# The substitution energy, distance to the site's neighbours and change in volume per atom of silicon-doped crystals

Using PBEsol calculations run in the unnamed plane-wave code, the substitution energy, distance to the site's neighbours and change in volume per atom were determined for 15 silicon-doped crystals. The results are shown below.

```
crystal     crystal structure                      defect  substitution energy (eV)  mean distance to neighbours (Å)  change in volume (%)
Cr23C6                  Fm-3m  Si-doped, cell of 29 atoms                       1.9                            2.248                   3.8
Mo2C                    P-31m  Si-doped, cell of 27 atoms                       2.8                            2.445                   3.2
MgSe                 wurtzite  Si-doped, cell of 72 atoms                       5.3                            2.664                   0.4
GaCuSe2                 P-4m2  Si-doped, cell of 32 atoms                       1.5                            2.374                   0.3
Al2GaInN4                  Cm  Si-doped, cell of 32 atoms                       1.8                            1.801                   0.2
In6SbP5                    Cm  Si-doped, cell of 36 atoms                       1.4                            2.545                   0.2
Ag5PS4Cl2                Amm2  Si-doped, cell of 48 atoms                      −0.6                            2.140                   0.1
GaInSe3                   R32  Si-doped, cell of 30 atoms                       0.9                            2.534                   0.0
Al2TeC                    R3m  Si-doped, cell of 64 atoms                       0.8                            1.821                   0.0
AlGa5As3P3                 Cm  Si-doped, cell of 36 atoms                       1.4                            2.368                  −0.2
GeSe2                   I-42d  Si-doped, cell of 48 atoms                      −0.6                            2.287                  −0.3
Ti4Co7Ge6               Im-3m  Si-doped, cell of 34 atoms                      −0.7                            2.296                  −0.5
NbAl2Ni                 I-4m2  Si-doped, cell of 36 atoms                      −0.4                            2.712                  −0.5
KNa2AsO4                I-42m  Si-doped, cell of 32 atoms                      −1.8                            1.642                  −0.5
In2Ge2O7                 C2/m  Si-doped, cell of 33 atoms                      −3.5                            1.644                  −1.9
```

Sorting the crystals by substitution energy reveals a general tendency for the change in volume per atom to be larger where the substitution energy is higher. A counterexample is provided by Si-doped AlGa5As3P3, whose substitution energy of 1.4 eV is higher than the −0.6 eV of Si-doped Ag5PS4Cl2, while its change in volume per atom of −0.2 % is smaller than that of Si-doped Ag5PS4Cl2, which is 0.1 %. The same kind of departure appears for Si-doped MgSe and Si-doped Cr23C6. The substitution energy is higher for Si-doped MgSe than for Si-doped Cr23C6 (5.3 eV and 1.9 eV), and yet the change in volume per atom of Si-doped MgSe is smaller (0.4 %, compared with 3.8 %). Separating the table into the 3 crystals that contain germanium and the rest gives mean values of the substitution energy of −1.6 eV and 1.2 eV respectively.

Only neutral defects are treated, and their energies are taken relative to the pure elements with which atoms are exchanged.